Set out below are the volume per atom and minimum direct gap of 8 crystals that contain phosphorus. Every value was calculated with VASP, using MS-B86bl.

```
crystal,structure,volume per atom (Å³),minimum direct gap (eV)
Ga2InAsP2,I-4m2,23.32,0.9
Al2InP3,P3m1,22.52,2.3
MgGeP2,I-42d,22.40,1.8
Al6SbP5,P3m1,22.21,0.8
Al2GaP3,P3m1,20.78,2.4
GaP,wurtzite,20.70,1.6
GaP,zinc blende,20.51,2.2
Al2BP3,P3m1,17.83,1.7
```

The minimum direct gap is largest for Al2GaP3, with 2.4 eV, and smallest for Al6SbP5, with 0.8 eV. Knowing the minimum direct gap of a crystal in this set would tell one little about its volume per atom.